### Substitution energy, distance to the site's neighbours and change in volume per atom across a set of point defects in crystals that contain thallium

This section looks at 16 point defects in crystals that contain thallium. For each of them, the substitution energy, distance to the site's neighbours and change in volume per atom were calculated with PBEsol, using VASP 6.6.1.

```
crystal   crystal structure                                                                defect  substitution energy (eV)  mean distance to neighbours (Å)  change in volume (%)
TlBiSeS                 R3m                                            Cd-doped, cell of 28 atoms                       0.8                           2.8712                 −2.06
Li6Tl5Cd               P3m1                                            Zn-doped, cell of 36 atoms                       0.4                           3.0792                 −1.80
RbTlO                P4/nmm                                             N-doped, cell of 24 atoms                       4.8                           2.0306                 −1.77
Ca2LiTl             Heusler                                            Ge-doped, cell of 32 atoms                      −0.4                           3.2103                 −1.75
VTl3Se4               I-43m                                            As-doped, cell of 32 atoms                       2.0                           2.3626                 −1.03
Hf2TlC             P6_3/mmc                                             N-doped, cell of 32 atoms                      −1.7                           2.2426                 −0.62
TlMo3Te3             P6_3/m                                            Cd-doped, cell of 28 atoms                       0.7                           3.5062                 −0.44
TlPt5Si              P4/mmm  In-doped, +2.25% biaxial strain in the (001) plane, cell of 28 atoms                      −1.4                           2.8629                 −0.41
Tl                      hcp                                            Sn-doped, cell of 36 atoms                       0.0                           3.4124                 −0.30
AlTlS2             P6_3/mmc                                            Mn-doped, cell of 32 atoms                       1.6                           2.4088                 −0.27
In3TlN4                P3m1                                            Cd-doped, cell of 32 atoms                       2.1                           2.2340                  0.26
VTlO3                  Pbcm                                             P-doped, cell of 40 atoms                       4.7                           2.2323                  2.00
LiTlNi2            P6_3/mmc                                            Cd-doped, cell of 24 atoms                       0.5                           2.5591                  2.56
ZnGaTlO4                R3m                                            Au-doped, cell of 28 atoms                       4.4                           2.1604                  2.80
TlCu2Te2             I4/mmm                                            Cd-doped, cell of 25 atoms                       0.0                           2.8456                  2.94
TlNi2S2              I4/mmm                                            Sn-doped, cell of 25 atoms                       1.5                           2.5995                  3.80
```

- In most cases, a crystal with a higher substitution energy has a smaller distance to the site's neighbours.
- Cd-doped TlBiSeS departs from this tendency: its substitution energy is higher than that of N-doped Hf2TlC (0.8 eV against −1.7 eV), yet its distance to the site's neighbours is larger (2.8712 Å against 2.2426 Å).
- A further exception is Cd-doped TlMo3Te3. Its substitution energy is higher than that of In-doped TlPt5Si (0.7 eV compared with −1.4 eV), yet its distance to the site's neighbours (3.5062 Å) is larger than that of In-doped TlPt5Si (2.8629 Å).
- N-doped RbTlO has the highest substitution energy in the table (4.8 eV), while the lowest substitution energy belongs to N-doped Hf2TlC (−1.7 eV).

All defects considered here are neutral. Their energies refer to atoms exchanged with the pure elements.